# Crystals that contain thallium: minimum optical phonon frequency, maximum zone-centre phonon frequency without LO shift, mean nearest-neighbour distance and density

In MACE, with MACE-MPA-0, the minimum optical phonon frequency, maximum zone-centre phonon frequency without LO shift, mean nearest-neighbour distance and density were calculated for 17 crystals that contain thallium, and the table reports the results.

| crystal | structure | min. optical phonon at Γ (cm⁻¹) | max. phonon at Γ, no LO shift (cm⁻¹) | mean nearest-neighbour distance (Å) | density (g/cm³) |
|---|---|---|---|---|---|
| VMn2Tl | Heusler | 139 | 191 | 2.71 | 9.93 |
| YTlO3 | R32 | 92 | 525 | 2.25 | 7.55 |
| Ti12Zn2TlSn | P-6m2 | 69 | 195 | 2.89 | 6.18 |
| TlPd5Se | P4/mmm | 68 | 166 | 2.67 | 11.12 |
| LiTlSnP2 | P-4m2 | 36 | 273 | 2.72 | 4.62 |
| Y2Tl2S3O | Pm | 34 | 416 | 2.64 | 5.78 |
| LaTlTe2 | R-3m | 34 | 122 | 3.32 | 6.38 |
| TlCuTe2 | P-4m2 | 33 | 146 | 2.69 | 6.68 |
| TlCu7O4 | C2/m | 33 | 644 | 1.92 | 6.62 |
| TlBi2 | P6/mmm | 30 | 68 | 3.34 | 10.67 |
| TlCd3 | R-3m | 17 | 111 | 3.16 | 8.81 |
| TaNbTl6O8 | Amm2 | -39 | 776 | 2.20 | 7.49 |
| InTl2AgCl6 | P-3m1 | -47 | 253 | 2.72 | 4.48 |
| Hf2TlSbO6 | Amm2 | -53 | 698 | 2.12 | 8.85 |
| YTlPdO4 | I4mm | -136 | 603 | 2.17 | 8.22 |
| YTlSn2O6 | I-42m | -167 | 640 | 2.20 | 7.62 |
| Zn3Tl2TeN2 | P6/mmm | -238 | 789 | 2.33 | 6.23 |

Between the maximum zone-centre phonon frequency without LO shift and the density, no clear relation can be seen in these results. At 11.12 g/cm³, the density of TlPd5Se is the highest in the set. That of InTl2AgCl6, 4.48 g/cm³, is the lowest.

In the table below, a negative frequency denotes an imaginary phonon frequency. Such a value means that the structure is not stable in this form.